**Elemental crystals compared by density, density of states near the Fermi level and volume per atom**

Calculations with SCAN+rVV10, run in VASP 6.6.1, provide the density, density of states near the Fermi level and volume per atom of the 6 elemental crystals in the table below.

```
crystal,structure,density (g/cm³),DOS within 0.2 eV of the Fermi level (states/eV per atom),volume per atom (Å³)
Sn,diamond,5.658,0.1,34.842
P,Pm-3m,3.620,0.3,14.207
W,bcc,19.551,0.4,15.614
Ru,hcp,12.613,0.7,13.306
Pt,hcp,21.800,1.3,14.860
Rh,hcp,12.627,1.5,13.533
```

As a rule, the density is higher where the density of states near the Fermi level is higher. P runs against this tendency: its density of states near the Fermi level is higher than that of Sn (0.3 states/eV per atom against 0.1 states/eV per atom), yet its density is lower (3.620 g/cm³ against 5.658 g/cm³). The lowest density of states near the Fermi level belongs to Sn (0.1 states/eV per atom), the highest density of states near the Fermi level to Rh (1.5 states/eV per atom).